For this sheet I ran LDA calculations in GPAW 26.7.0 on 8 crystals of space group I4/mmm. The table gives the resulting elastic constant C44 and Debye temperature.

```
crystal	C44 (GPa)	elastic Debye temperature (K)
Sn	13.72	152.13
CuAgSn	12.50	202.30
SrCu2Se2	15.85	247.46
Ge	40.45	312.08
TaW2	126.37	351.09
NbW2	112.94	370.70
W2Mo	136.18	398.17
Si	50.41	544.20
```

In this table W2Mo has the highest elastic constant C44, 136.18 GPa, and CuAgSn the lowest, 12.50 GPa. Crystals with a higher Debye temperature mostly have a higher elastic constant C44 as well.

The tendency does not hold for Si and TaW2: although the Debye temperature of Si (544.20 K) is higher than that of TaW2 (351.09 K), the elastic constant C44 of Si (50.41 GPa) is lower than that of TaW2 (126.37 GPa). Averaged over the 3 crystals that contain tungsten, the elastic constant C44 is 125.16 GPa. The remaining crystals average 26.59 GPa.